Calculated gap between filled and empty levels, outward shift of the neighbours, defect formation energy and maximum shift of a host atom of oxygen vacancies

The table below lists the gap between filled and empty levels, outward shift of the neighbours, defect formation energy and maximum shift of a host atom of 7 oxygen vacancies, as calculated with PBE in the unnamed code.

| crystal | crystal structure | defect | gap between filled and empty levels (eV) | mean outward shift of neighbours (Å) | defect formation energy (eV) | max. shift of a host atom (Å) |
|---|---|---|---|---|---|---|
| La2Lu2Y2O9 | P3m1 | O vacancy (next to 3 La, 3 Lu and 6 O), cell of 44 atoms | 1.07 | 0.0 | 6.08 | 0.08 |
| MgZn4O5 | R3m | O vacancy (site 1 of 5), cell of 29 atoms | 0.75 | -0.1 | 4.21 | 0.17 |
| Mg3Zn5O8 | Cm | O vacancy (site 4 of 6), cell of 31 atoms | 1.78 | -0.2 | 3.75 | 0.20 |
| MgZn2O3 | Cm | O vacancy (site 4 of 6), cell of 35 atoms | 1.89 | -0.2 | 3.72 | 0.21 |
| ZnSb2O4 | P4_2/mbc | O vacancy (next to 2 Sb and 1 Zn), cell of 27 atoms | 1.09 | -0.1 | 3.34 | 0.21 |
| Sc2AlGaO6 | R3 | O vacancy (site 2 of 2), cell of 39 atoms | 2.16 | 0.0 | 5.82 | 0.26 |
| Y2Si2O7 | C2/m | O vacancy (site 2 of 3), cell of 32 atoms | 4.17 | -0.3 | 5.58 | 0.30 |

A larger gap between filled and empty levels is generally accompanied by a larger maximum shift of a host atom in this table. One exception is the O vacancy in La2Lu2Y2O9. Its gap between filled and empty levels of 1.07 eV exceeds the 0.75 eV of the O vacancy in MgZn4O5, while its maximum shift of a host atom, at 0.08 Å, is smaller than that of the O vacancy in MgZn4O5, at 0.17 Å. The gap between filled and empty levels hardly distinguishes the O vacancy in La2Lu2Y2O9 (1.07 eV) from the O vacancy in ZnSb2O4 (1.09 eV). The maximum shift of a host atom, however, does: 0.08 Å for the O vacancy in La2Lu2Y2O9, 0.21 Å for the O vacancy in ZnSb2O4. The 4 crystals that contain zinc have a mean gap between filled and empty levels of 1.38 eV, the others one of 2.47 eV. Of the crystals in the table, the O vacancy in Y2Si2O7 has the largest gap between filled and empty levels, at 4.17 eV, and the O vacancy in MgZn4O5 the smallest, at 0.75 eV. The defects are taken to be neutral, and their energies refer to atoms exchanged with the pure elements.